## Crystals that contain silicon, computed minimum direct gaps

For 15 crystals that contain silicon, minimum direct gaps were computed. The method was PBE, and the program was GPAW 26.7.0. The table shows the results. Before these calculations, the structures had been relaxed with PBEsol. The column for mean atomic mass is not a result of the calculations. It is taken from the formula.

\begin{tabular}{lrr}
\hline
crystal & minimum direct gap (eV) & mean atomic mass (u) \\
\hline
SiO2 (Pna2\_1) & 5.74 & 20.03 \\
Si3N4 (P6\_3/m) & 4.52 & 20.04 \\
HfSi5N8 (I-4) & 3.52 & 30.78 \\
Si3N4 (Fd-3m) & 3.42 & 20.04 \\
TiSi3O8 (C222) & 3.17 & 21.68 \\
Mg4HfSi2SnN8 (P1) & 2.91 & 35.17 \\
ZnSiN2 (R-3m) & 2.87 & 30.37 \\
Si3Ge2SnN8 (Pm) & 2.55 & 32.88 \\
Si4SnC5 (I-4) & 2.14 & 29.11 \\
HfSi2N4 (Cc) & 2.08 & 41.53 \\
Zr2HfSiO8 (Pmm2) & 1.73 & 43.08 \\
SiGe2SnO8 (Pmmm) & 1.60 & 35.00 \\
VCoNiSi3 (R3m) & 0.87 & 42.14 \\
Si10Ge5Pb (P1) & 0.38 & 53.20 \\
Si9Sn (Imm2) & 0.29 & 37.15 \\
\hline
\end{tabular}

Sorted by minimum direct gap, the crystals show a mostly falling mean atomic mass. A crystal with a larger minimum direct gap usually has a lower mean atomic mass. Mg4HfSi2SnN8 does not follow this. Its minimum direct gap is larger than that of Si4SnC5, 2.91 eV against 2.14 eV. Yet its mean atomic mass is higher: 35.17 u against 29.11 u. Zr2HfSiO8 and Si9Sn form a further exception. Zr2HfSiO8 has the larger minimum direct gap (1.73 eV, with 0.29 eV for Si9Sn). Its mean atomic mass is nevertheless higher (43.08 u, with 37.15 u for Si9Sn).